# Density and mean nearest-neighbour distance of crystals that contain oxygen

This table lists the density and mean nearest-neighbour distance of 13 crystals that contain oxygen, which I calculated with PET-MAD-S 1.6 in UPET. Note on the mean atomic mass: it is derived from the formula, not from the calculations.

| crystal | structure | mean atomic mass (u) | density (g/cm³) | mean nearest-neighbour distance (Å) |
|---|---|---|---|---|
| K2CO3 | C2/c | 23 | 2.46 | 1.771 |
| MgSiAs2O8 | Amm2 | 28 | 4.10 | 1.712 |
| Mg3Zn2O5 | R-3m | 28 | 4.98 | 2.108 |
| GeO2 | C2/m | 35 | 5.35 | 1.793 |
| Zr3TiO8 | I-42m | 37 | 5.62 | 1.982 |
| Ca2SnO4 | Pbam | 38 | 4.79 | 2.155 |
| Zr3GeO8 | Immm | 40 | 5.50 | 1.978 |
| LaYMgO4 | I4mm | 45 | 5.93 | 2.072 |
| WGe2O5 | C2/m | 51 | 5.60 | 1.864 |
| Ir2WMoO10 | Cm | 59 | 7.54 | 1.876 |
| BaCaHf2O6 | Pm | 63 | 7.37 | 2.158 |
| In4Te3O3 | Cm | 89 | 6.38 | 2.347 |
| Ba2I2O | Ibam | 109 | 4.98 | 2.961 |

Of all the crystals here, Ir2WMoO10 has the highest density (7.54 g/cm³) and K2CO3 the lowest density (2.46 g/cm³). On the whole, a higher density goes with a higher mean atomic mass in this table. Against this tendency, the mean atomic mass of LaYMgO4 (45 u) is lower than that of Ba2I2O (109 u), although LaYMgO4 has a higher density (5.93 g/cm³ against 4.98 g/cm³). Although its atoms are heavier, Ba2I2O is less dense than LaYMgO4. Its volume per atom is 36.3 Å³, compared with 12.6 Å³ for LaYMgO4. Density is the mean atomic mass over the volume per atom, so the larger volume accounts for the difference.